Crystals of space group P4/mmm: effective electron mass and minimum direct gap

For 6 crystals of space group P4/mmm, we calculated effective electron mass and minimum direct gap with LDA in VASP. The results are in the table. Geometries were taken from an earlier relaxation with PBEsol.

```json
[
  {"crystal": "ScInN2", "electron mass (mₑ)": 0.1, "minimum direct gap (eV)": 0.94},
  {"crystal": "Ba2YNbO6", "electron mass (mₑ)": 0.7, "minimum direct gap (eV)": 2.01},
  {"crystal": "Ba2YTaO6", "electron mass (mₑ)": 0.6, "minimum direct gap (eV)": 2.42},
  {"crystal": "HfSnPb2O6", "electron mass (mₑ)": 0.3, "minimum direct gap (eV)": 2.42},
  {"crystal": "BaSrZr2O6", "electron mass (mₑ)": 0.5, "minimum direct gap (eV)": 3.41},
  {"crystal": "BaCaHf2O6", "electron mass (mₑ)": 0.5, "minimum direct gap (eV)": 3.77}
]
```

In minimum direct gap, ScInN2 sits at the bottom with 0.94 eV. BaCaHf2O6 sits at the top with 3.77 eV. There is no clear trend between minimum direct gap and effective electron mass among these crystals.

Whether every crystal here can be made is not clear from these calculations. Some are hypothetical.